For 9 crystals of space group Pm that contain selenium, formation energy, minimum optical phonon frequency and lattice parameter b were computed using MACE-MPA-0 in MACE, and the results are collected below.

```
crystal	formation energy (eV/atom)	min. optical phonon at Γ (cm⁻¹)	b (Å)
TiTaTe2Se2	-0.785	65.2	3.61
TaSbSe5	-0.334	-34.6	3.81
ZrHfTi2Se8	-1.094	56.2	3.82
La8Se3S3N4	-1.928	36.2	4.08
ZnBeCd2Se4	-0.620	26.3	4.11
Bi2Sb2Te3Se3	-0.022	24.8	4.20
Zn3CdTe2Se2	-0.568	38.9	4.29
Ta3NbSe10	-0.432	-28.9	4.96
TaNbSe5	-0.437	-35.5	4.98
```

Of all entries, TiTaTe2Se2 has the highest minimum optical phonon frequency (65.2 cm⁻¹) and TaNbSe5 the lowest (-35.5 cm⁻¹). The formation energy mostly runs against the minimum optical phonon frequency here, with some exceptions. Bi2Sb2Te3Se3 and TaNbSe5 go against this: Bi2Sb2Te3Se3 has the higher minimum optical phonon frequency (24.8 cm⁻¹ against -35.5 cm⁻¹), yet its formation energy is higher, -0.022 eV/atom against -0.437 eV/atom. A further exception: TiTaTe2Se2 has the higher minimum optical phonon frequency (65.2 cm⁻¹ against 36.2 cm⁻¹ for La8Se3S3N4), but its formation energy (-0.785 eV/atom) is higher than the -1.928 eV/atom of La8Se3S3N4. The 4 crystals that contain tantalum have a mean minimum optical phonon frequency of -8.4 cm⁻¹. The others average 36.5 cm⁻¹. For the phonon table: imaginary frequencies are given as negative numbers. If one is present, this form of the structure is not stable. Whether each crystal can actually be made is not settled by these calculations. Some are only on paper.